### Computed minimum direct gap and effective electron mass for crystals of three elements

Below are minimum direct gap and effective electron mass for 13 crystals of three elements. All numbers come from our own LDA calculations in GPAW 26.7.0. We take structures that were relaxed beforehand with HSE06, not with the method of these calculations.

| crystal | structure | minimum direct gap (eV) | electron mass (mₑ) |
|---|---|---|---|
| ScCuS2 | R-3m | 1.8 | 0.69 |
| GaBN2 | P-4m2 | 3.6 | 0.45 |
| ScCuSe2 | R-3m | 1.4 | 0.70 |
| BaW2S6 | C2/m | 0.9 | 0.57 |
| Sc2TeS2 | Immm | 1.1 | 0.75 |
| BaTiO3 | Amm2 | 2.8 | 0.79 |
| Ba2HfSe4 | I4/mmm | 0.6 | 0.20 |
| MgPbP2 | I-42d | 0.4 | 0.05 |
| CuScO2 | R-3m | 2.2 | 0.70 |
| GaSiO3 | P-31m | 3.8 | 0.40 |
| GaAlAs2 | P3m1 | 0.7 | 0.07 |
| SiC2N4 | Pn-3m | 4.2 | 1.17 |
| BaW2Se6 | C2/m | 0.5 | 0.39 |

The minimum direct gap and the effective electron mass tend to rise together here: a larger minimum direct gap usually comes with a larger effective electron mass. Not every pair follows the pattern. For GaSiO3 and Sc2TeS2, the minimum direct gaps are 3.8 eV and 1.1 eV, so GaSiO3 has the larger minimum direct gap, yet the effective electron masses are 0.40 mₑ and 0.75 mₑ, and the effective electron mass of GaSiO3 is the smaller one.